Films with (110) faces: ionisation energy and minimum direct gap

The table lists the ionisation energy and minimum direct gap of 9 films with (110) faces, calculated with PBE in GPAW 26.7.0.

| crystal | crystal structure | film | ionisation energy (eV) | minimum direct gap (eV) |
|---|---|---|---|---|
| SrCa2BiP(110) | – | 9 Å, Bi at the surface | 3.570 | 0.65 |
| SiGeSn2(110) | Imm2 | 8.3 Å, H-capped | 4.907 | 1.10 |
| ZnSe2(110) | Pa-3 | 4.5 Å | 5.327 | 1.21 |
| GaAgSe2(110) | I-42d | 8.6 Å | 5.666 | 1.35 |
| CaSe(110) | rock salt | 8.4 Å | 4.515 | 2.09 |
| KTlI2(110) | P4/mmm | 9.2 Å | 5.187 | 2.55 |
| TaBiO4(110) | I4_1/amd | 8.0 Å | 7.366 | 3.02 |
| Li2S(110) | antifluorite | 10.1 Å | 5.415 | 3.46 |
| ZrO2(110) | I4_1/amd | 5.7 Å | 6.696 | 3.89 |

A larger minimum direct gap mostly goes with a higher ionisation energy in this table. CaSe(110) goes against this tendency. Its minimum direct gap is larger than that of ZnSe2(110) (2.09 eV against 1.21 eV), yet its ionisation energy, 4.515 eV, is lower than the 5.327 eV of ZnSe2(110). At the top of the range of minimum direct gap is ZrO2(110) with 3.89 eV. At the bottom is SrCa2BiP(110) with 0.65 eV.